Crystals that contain fluorine: calculated volume per atom and electronic permittivity

Using the unnamed code, we computed the volume per atom and electronic permittivity of 7 crystals that contain fluorine at the PBEsol level. The results are listed in the table.

```
crystal             volume per atom (Å³)  electronic relative permittivity
MgF2 (fluorite)                     10.0                              2.17
CdF2 (fluorite)                     13.0                              2.91
CaF2 (P4/mmm)                       13.4                              2.37
La2YH6F3 (R-3m)                     15.9                              4.25
BaF2 (P-62m)                        17.3                              2.65
Ca4Cl5F3 (Pm)                       19.2                              3.08
Ba2CdSe2F2 (P-4m2)                  24.2                              5.04
```

For the majority of entries, a crystal whose volume per atom is larger than that of another also has a higher electronic permittivity. Comparing CaF2 and CdF2 shows a deviation from this behaviour, since CaF2 combines a larger volume per atom (13.4 Å³ against 13.0 Å³) with an electronic permittivity that is lower (2.37 against 2.91). With an electronic permittivity of 5.04, Ba2CdSe2F2 stands at the upper end of the range, while MgF2, at 2.17, marks the lower end.